### Crystals that contain sodium: band gaps

Here are 10 crystals that contain sodium. The columns show band gaps. These are calculated values. The method is LDA, and the program is Elk. The crystal structures were relaxed beforehand with PBEsol. The atomic mass values are not results of the calculations. They follow from the composition in the formula.

\begin{tabular}{lrrr}
\hline
crystal & structure & mean atomic mass (u) & band gap (eV) \\
\hline
NaLi5P2 & P3m1 & 15 & 0.8 \\
KNaH2 & P4/mmm & 16 & 2.1 \\
NaScO2 & R-3m & 25 & 3.9 \\
KNa2Sb & Heusler & 52 & 0.7 \\
Na2GaIn & F-43m & 58 & 0.0 \\
NaVSe2 & R-3m & 58 & 0.0 \\
Na2InPb & F-43m & 92 & 0.0 \\
NaSbTe2 & P3m1 & 100 & 0.4 \\
NaPb & P4/mmm & 115 & 0.0 \\
NaBi & P4/mmm & 116 & 0.0 \\
\hline
\end{tabular}

Compare the mean atomic mass with the band gap. Crystals with a higher mean atomic mass mostly have a smaller band gap. This is a tendency, not a rule. An exception is NaSbTe2 compared with Na2GaIn. Its mean atomic mass is higher: 100 u versus 58 u. Its band gap is larger: 0.4 eV versus 0.0 eV. The same kind of exception appears with NaScO2 and NaLi5P2. NaScO2 has the higher mean atomic mass of the two. It has 25 u, and NaLi5P2 has 15 u. The band gap of NaScO2 is nonetheless larger. NaScO2 has 3.9 eV, and NaLi5P2 has 0.8 eV.